## Density of states near the Fermi level and defect formation energy for a set of point defects in crystals that contain niobium

Below you will find 12 point defects in crystals that contain niobium with their density of states near the Fermi level and defect formation energy, all of them computed with PBE in VASP.

| crystal | crystal structure | defect | DOS within 0.4 eV of the Fermi level (states/eV per atom) | defect formation energy (eV) |
|---|---|---|---|---|
| ScNbH2 | Pmmm | H interstitial, cell of 33 atoms | 0.44 | -0.575 |
| Ta2NbN3 | P-6 | Ta vacancy (3-fold site), cell of 35 atoms | 0.22 | 4.462 |
| NbN | NiAs type | N vacancy, cell of 35 atoms | 0.29 | 2.716 |
| Nb3Ga | Pm-3n | Nb vacancy, cell of 31 atoms | 1.15 | 1.814 |
| NbVC2 | R-3m | C vacancy, cell of 27 atoms | 0.48 | -0.319 |
| NbAlRu2 | Heusler | Ru-on-Al antisite, cell of 32 atoms | 0.35 | 3.330 |
| TaNbGa6 | C2/m | Ga vacancy (next to 8 Ga, 1 Nb and 3 Ta), cell of 23 atoms | 0.31 | 1.042 |
| YNbBe2Si2 | P-3m1 | Y vacancy, cell of 23 atoms | 0.33 | 4.784 |
| Nb3WSi8 | Immm | Si vacancy (site 1 of 3), cell of 35 atoms | 0.37 | 3.013 |
| LiZrNbCu | Pmm2 | Zr-on-Li antisite (next to 2 Cu, 2 Li, 6 Nb and 1 Zr), cell of 32 atoms | 0.87 | 0.297 |
| Sr3Ti2NbO9 | P4/mmm | O vacancy (site 3 of 4), cell of 29 atoms | 0.29 | 6.121 |
| HfTaNbC3 | P3m1 | Nb vacancy, cell of 23 atoms | 0.26 | 5.633 |

The Nb vacancy in Nb3Ga has the highest density of states near the Fermi level in the table, 1.15 states/eV per atom, and the Ta vacancy in Ta2NbN3 the lowest, 0.22 states/eV per atom. There is a general tendency for the defect formation energy to fall as the density of states near the Fermi level rises, though not in every case.

Compare the Nb vacancy in Nb3Ga and the H interstitial in ScNbH2: the density of states near the Fermi level is higher for the Nb vacancy in Nb3Ga (1.15 states/eV per atom, against 0.44 states/eV per atom), but the defect formation energy is higher (1.814 eV, against -0.575 eV). If you separate the 3 crystals that contain tantalum from the others, the mean density of states near the Fermi level comes to 0.26 states/eV per atom for them and 0.51 states/eV per atom for the rest.

The defects are neutral, and their energies are for atoms exchanged with the pure elements.